The following 9 crystals of three elements are shown with band gaps. The calculations used r2SCAN+D3(BJ) and were run in GPAW 26.7.0. The crystal structures used here were relaxed beforehand with PBE. The mean atomic mass comes from the chemical formula, not from the calculations.

| crystal | structure | band gap (eV) | mean atomic mass (u) |
|---|---|---|---|
| ZnCd3Te4 | P-43m | 1.15 | 114.13 |
| K6CdTe4 | P6_3mc | 2.06 | 77.95 |
| Ga2TeS2 | I4_1md | 2.40 | 66.23 |
| Al2SbAs | R3m | 0.81 | 62.66 |
| Al3As2P | P3m1 | 1.74 | 43.63 |
| InAlN2 | P3m1 | 1.26 | 42.45 |
| CaSnO3 | R-3 | 3.50 | 41.36 |
| Ga3AlN4 | Cm | 2.61 | 36.52 |
| ZnBe4Cu | F-43m | 0.00 | 27.50 |

The band gap ranges from 0.00 eV for ZnBe4Cu to 3.50 eV for CaSnO3. Sorting these crystals by mean atomic mass gives no clear order in band gap.